**Calculated band gaps for crystals that contain cadmium**

Using PBE0 in VASP 6.6.1, we calculated the band gaps of 12 crystals that contain cadmium, which the table below summarizes. The crystal structures had been relaxed with r2SCAN before these calculations. No calculation enters the mean atomic mass, which is fixed by the chemical formula.

| crystal | structure | mean atomic mass (u) | band gap (eV) |
|---|---|---|---|
| CdTe | wurtzite | 120 | 2.15 |
| ScInCd2O5 | P6_3/mmc | 52 | 3.04 |
| CdHgSeS | Pmm2 | 106 | 1.54 |
| AlInCd2O5 | P6_3/mmc | 50 | 2.39 |
| Cs2CdSeSO6 | R3m | 53 | 5.59 |
| CdAg2SnS4 | Ama2 | 72 | 1.77 |
| CdSiO3 | R-3 | 38 | 4.94 |
| Zn2CdS3 | I-4m2 | 57 | 3.44 |
| CdAg2SiTe4 | I-42m | 108 | 1.66 |
| Mg4CdS5 | R3m | 37 | 4.06 |
| Cd2TeSe | R3m | 108 | 1.66 |
| GaInCdS4 | Ama2 | 61 | 2.99 |

A higher mean atomic mass is, in most cases, accompanied by a smaller band gap. The trend does not hold for CdTe and CdHgSeS. Although the mean atomic mass of CdTe is higher (120 u compared with 106 u), its band gap is larger, at 2.15 eV against 1.54 eV. The band gap is largest for Cs2CdSeSO6 (5.59 eV) and smallest for CdHgSeS (1.54 eV).